For 10 crystals of space group Pm that contain nitrogen, the density and formation energy were calculated with r2SCAN in VASP and are given in the table. No calculation lies behind the mean atomic mass. The formula fixes it.

```
crystal      mean atomic mass (u)  density (g/cm³)  formation energy (eV/atom)
Al5InP4N2                      33             3.17                     -0.7054
SiSn5N8                        52             5.69                      0.0010
Ga2B2SbAsN2                    48             5.83                     -0.1328
GaInSb2N4                      61             6.08                      0.1883
NbV2CN2                        39             6.31                     -0.9024
ZnSnN2                         53             6.48                     -0.0652
TiNbWN3                        61             9.93                     -1.2467
TiRuWN3                        62            10.17                     -0.5709
Ta3Nb3C5N                      75            10.35                     -0.4367
ZrHf2CN2                       81            11.25                     -1.7632
```

Where the mean atomic mass is higher, the density is mostly higher too. SiSn5N8 goes against this: its mean atomic mass is higher than that of NbV2CN2 (52 u against 39 u), yet its density is lower (5.69 g/cm³ against 6.31 g/cm³). Although the atoms of SiSn5N8 are heavier, it is less dense than NbV2CN2, since each atom occupies more volume, 15.30 Å³ against 10.31 Å³. The highest density in the table belongs to ZrHf2CN2 (11.25 g/cm³), the lowest to Al5InP4N2 (3.17 g/cm³). For the 3 crystals that contain carbon, the mean density is 9.30 g/cm³, against 6.76 g/cm³ for the others.